# Maximum gap near the Fermi level, maximum atomic spin moment and change in volume per atom: calculated values for point defects in crystals that contain oxygen

The table lists the maximum gap near the Fermi level, maximum atomic spin moment and change in volume per atom of 20 point defects in crystals that contain oxygen, calculated with HSE06 in the unnamed plane-wave code.

```json
[
  {"crystal": "MgO", "crystal structure": "rock salt", "defect": "3.7% Nb", "max. gap near the Fermi level (eV)": 4.19, "max. spin moment of an atom (μB)": 1.7, "change in volume (%)": 1.492},
  {"crystal": "Y2Si2O7", "crystal structure": "C2/m", "defect": "B-doped, cell of 33 atoms", "max. gap near the Fermi level (eV)": 3.89, "max. spin moment of an atom (μB)": 0.7, "change in volume (%)": -1.652},
  {"crystal": "SiO2", "crystal structure": "P4_12_12", "defect": "H-doped, cell of 48 atoms", "max. gap near the Fermi level (eV)": 3.55, "max. spin moment of an atom (μB)": 0.1, "change in volume (%)": 2.869},
  {"crystal": "ScNbO4", "crystal structure": "P2/c", "defect": "Ca-doped, cell of 24 atoms", "max. gap near the Fermi level (eV)": 3.44, "max. spin moment of an atom (μB)": 0.5, "change in volume (%)": 3.590},
  {"crystal": "Na3InP2O8", "crystal structure": "C2/m", "defect": "Si-doped, cell of 56 atoms", "max. gap near the Fermi level (eV)": 3.38, "max. spin moment of an atom (μB)": 0.7, "change in volume (%)": 0.675},
  {"crystal": "La2MgHfO6", "crystal structure": "P2_1/c", "defect": "4.17% N", "max. gap near the Fermi level (eV)": 3.06, "max. spin moment of an atom (μB)": 0.7, "change in volume (%)": 0.567},
  {"crystal": "TaBiO4", "crystal structure": "P-1", "defect": "Hf-doped, cell of 24 atoms", "max. gap near the Fermi level (eV)": 2.87, "max. spin moment of an atom (μB)": 0.2, "change in volume (%)": -0.974},
  {"crystal": "GeO2", "crystal structure": "P3_121", "defect": "V-doped, cell of 27 atoms", "max. gap near the Fermi level (eV)": 2.87, "max. spin moment of an atom (μB)": 0.8, "change in volume (%)": 2.065},
  {"crystal": "La2MgGeO6", "crystal structure": "R-3", "defect": "Bi-doped, cell of 70 atoms", "max. gap near the Fermi level (eV)": 2.62, "max. spin moment of an atom (μB)": 0.2, "change in volume (%)": 3.016},
  {"crystal": "TiO2", "crystal structure": "I4_1/amd", "defect": "Gd-doped, cell of 30 atoms", "max. gap near the Fermi level (eV)": 2.59, "max. spin moment of an atom (μB)": 6.9, "change in volume (%)": 5.683},
  {"crystal": "LaVO4", "crystal structure": "P2_1/c", "defect": "Sn-doped, cell of 24 atoms", "max. gap near the Fermi level (eV)": 2.49, "max. spin moment of an atom (μB)": 0.8, "change in volume (%)": 2.976},
  {"crystal": "SnO2", "crystal structure": "P4_2/mnm", "defect": "Ru-doped, cell of 24 atoms", "max. gap near the Fermi level (eV)": 2.44, "max. spin moment of an atom (μB)": 1.4, "change in volume (%)": -1.579},
  {"crystal": "AuPO4", "crystal structure": "C2/c", "defect": "Sn-doped, cell of 36 atoms", "max. gap near the Fermi level (eV)": 2.35, "max. spin moment of an atom (μB)": 0.5, "change in volume (%)": 0.127},
  {"crystal": "Ta2O5", "crystal structure": "C2/c", "defect": "Na-doped, cell of 28 atoms", "max. gap near the Fermi level (eV)": 2.27, "max. spin moment of an atom (μB)": 1.3, "change in volume (%)": 4.633},
  {"crystal": "NbGaO4", "crystal structure": "P2/c", "defect": "Mo-doped, cell of 48 atoms", "max. gap near the Fermi level (eV)": 2.24, "max. spin moment of an atom (μB)": 0.6, "change in volume (%)": -0.126},
  {"crystal": "ZrO2", "crystal structure": "P2_1/c", "defect": "Ru-doped, cell of 24 atoms", "max. gap near the Fermi level (eV)": 2.14, "max. spin moment of an atom (μB)": 1.3, "change in volume (%)": -0.966},
  {"crystal": "Al4CO4", "crystal structure": "Cmc2_1", "defect": "6.25% Pb", "max. gap near the Fermi level (eV)": 1.76, "max. spin moment of an atom (μB)": 0.3, "change in volume (%)": 2.613},
  {"crystal": "HfO2", "crystal structure": "P2_1/c", "defect": "As-doped, cell of 24 atoms", "max. gap near the Fermi level (eV)": 1.70, "max. spin moment of an atom (μB)": 0.4, "change in volume (%)": 3.239},
  {"crystal": "PbTiO3", "crystal structure": "P4mm", "defect": "Au-doped, cell of 40 atoms", "max. gap near the Fermi level (eV)": 1.32, "max. spin moment of an atom (μB)": 0.7, "change in volume (%)": 1.732},
  {"crystal": "LiLa2FeO6", "crystal structure": "R-3", "defect": "16.7% S", "max. gap near the Fermi level (eV)": 0.94, "max. spin moment of an atom (μB)": 3.0, "change in volume (%)": 21.799}
]
```

LiLa2FeO6 with 16.7% S has the largest change in volume per atom in the table (21.799 %). The smallest change in volume per atom is found for B-doped Y2Si2O7 (-1.652 %). In this set of crystals, change in volume per atom and maximum gap near the Fermi level appear to be unrelated. Among the 4 crystals that contain lanthanum, the change in volume per atom averages 7.090 %, and among the others it averages 1.464 %.